### Films with (111) faces: work function and density of states near the Fermi level

CP2K 2026.2 was used to calculate the work function and density of states near the Fermi level of 12 films with (111) faces with PBE, and the results were entered in the table. The geometries used here came from an earlier relaxation with PBEsol.

```
crystal         crystal structure                     film  work function (eV)  DOS within 0.2 eV of the Fermi level (states/eV per atom)
Nb(111)                       bcc                    8.5 Å                 3.9                                                      1.277
TiPd3(111)             Cu3Au type                    6.7 Å                 4.7                                                      0.469
FeAg(111)                       –   9 Å, Fe at the surface                 3.8                                                      1.236
Nb9Ga2Sn(111)                   –   7 Å, Ga at the surface                 4.8                                                      1.298
Cd(111)                       fcc                   12.6 Å                 4.0                                                      0.353
Mg3Sc(111)                      –   8 Å, Mg at the surface                 3.8                                                      0.911
Ir3Mo(111)             Cu3Au type                   11.1 Å                 5.5                                                      0.693
AuPd3(111)             Cu3Au type                    6.8 Å                 5.3                                                      1.593
Mg3Sc3Al2(111)                  –  10 Å, Mg at the surface                 4.0                                                      1.006
Cu(111)                       fcc                   10.3 Å                 4.9                                                      0.316
CoSi2(111)               fluorite                   15.3 Å                 5.1                                                      0.460
CuAu3(111)             Cu3Au type                    6.9 Å                 5.2                                                      0.430
```

Between the density of states near the Fermi level and the work function, the table revealed no consistent tendency.